Table of band gaps: crystals of space group C2/m

The table lists the band gaps of 9 crystals of space group C2/m, calculated with LAK in VASP. Structures: relaxed with PBE before these calculations. The mean atomic mass is not a calculated result but follows from the formula.

| crystal | band gap (eV) | mean atomic mass (u) |
|---|---|---|
| NbReSi4 | 0.000 | 65 |
| Ni3Se4 | 0.000 | 70 |
| NbO2 | 0.000 | 42 |
| Sr2LaTaN4 | 0.671 | 69 |
| ScAlN2 | 1.467 | 25 |
| In2O3 | 1.544 | 56 |
| Ga2O3 | 2.883 | 37 |
| Zn2P2O7 | 4.350 | 28 |
| Al2O3 | 5.557 | 20 |

Going down the group, the band gap falls throughout: Al2O3 5.557 eV, Ga2O3 2.883 eV, In2O3 1.544 eV. The mean atomic mass mostly falls as the band gap rises: a larger band gap tends to come with a lower mean atomic mass. Sr2LaTaN4 goes against this: its band gap is larger than that of NbO2 (0.671 eV against 0.000 eV), yet its mean atomic mass is higher (69 u against 42 u).